# Table of effective hole mass and minimum direct gap for crystals of three elements

With PBEsol in the unnamed plane-wave code, we calculate the effective hole mass and minimum direct gap of 9 crystals of three elements and list them below. The mean atomic mass does not come from the calculations. It follows from the formula.

```
crystal   structure  mean atomic mass (u)  hole mass (mₑ)  minimum direct gap (eV)
Mg6ZnO7        R-3m                  23.1           1.601                      3.5
AlGaO3         C2/m                  28.9           4.165                      3.5
YAlO3          Imma                  32.8           0.968                      4.4
YAlN2         P-6m2                  36.0           0.204                      0.4
SrCaS2       P4/mmm                  48.0           0.483                      2.2
NbAgN2         R-3m                  57.2           0.276                      0.8
Zn2SeS           Cm                  60.4           0.283                      1.6
Sc2GeTe       I-42d                  72.5           0.703                      0.4
Zn3HgSe4         Cm                  89.1           0.150                      0.5
```

The effective hole mass ranges from 0.150 mₑ for Zn3HgSe4 to 4.165 mₑ for AlGaO3. The minimum direct gap and the effective hole mass mostly go up together in this table. The tendency fails for NbAgN2 against Sc2GeTe: the minimum direct gap of NbAgN2 is larger (0.8 eV versus 0.4 eV), and still its effective hole mass is smaller (0.276 mₑ versus 0.703 mₑ). If we take the 3 crystals that contain oxygen, their effective hole mass averages 2.245 mₑ. The rest average 0.350 mₑ.